For 10 crystals of space group P-3m1 that contain tellurium, I calculated the mean nearest-neighbour distance, density and density of states near the Fermi level with PBE in Quantum ESPRESSO 7.5, and the results are in the table below. Keep in mind that the mean atomic mass comes from the formula, not from the calculations.

\begin{tabular}{lrrrr}
\hline
crystal & mean atomic mass (u) & mean nearest-neighbour distance (Å) & density (g/cm³) & DOS within 0.2 eV of the Fermi level (states/eV per atom) \\
\hline
Mg3TeO2 & 38.75 & 2.3588 & 4.362 & 0.20 \\
PtTeSe & 133.88 & 2.6431 & 9.496 & 0.41 \\
MnZnTe2 & 93.88 & 2.8935 & 6.413 & 0.41 \\
MnCuTe2 & 93.42 & 2.8113 & 7.019 & 0.45 \\
In3Te2S & 105.29 & 2.9706 & 6.274 & 0.45 \\
Zr2InTe3 & 113.34 & 3.0042 & 6.479 & 0.48 \\
SbAs2Te2S & 93.14 & 2.8839 & 6.120 & 0.50 \\
Y2SbTe2S & 97.81 & 2.9750 & 5.846 & 0.54 \\
Bi2SbTe2S & 137.83 & 3.0799 & 7.595 & 0.59 \\
CoNiTe2 & 93.21 & 2.6360 & 8.454 & 0.81 \\
\hline
\end{tabular}

There is a tendency for a larger mean nearest-neighbour distance to come with a higher mean atomic mass. MnZnTe2 and PtTeSe go the other way. The mean nearest-neighbour distance is 2.8935 Å for MnZnTe2 and 2.6431 Å for PtTeSe, so larger for MnZnTe2, but the mean atomic mass of MnZnTe2 is lower, 93.88 u against 133.88 u. Take PtTeSe and CoNiTe2. Their mean nearest-neighbour distance is almost equal (2.6431 Å against 2.6360 Å), while their mean atomic mass differs clearly (133.88 u against 93.21 u).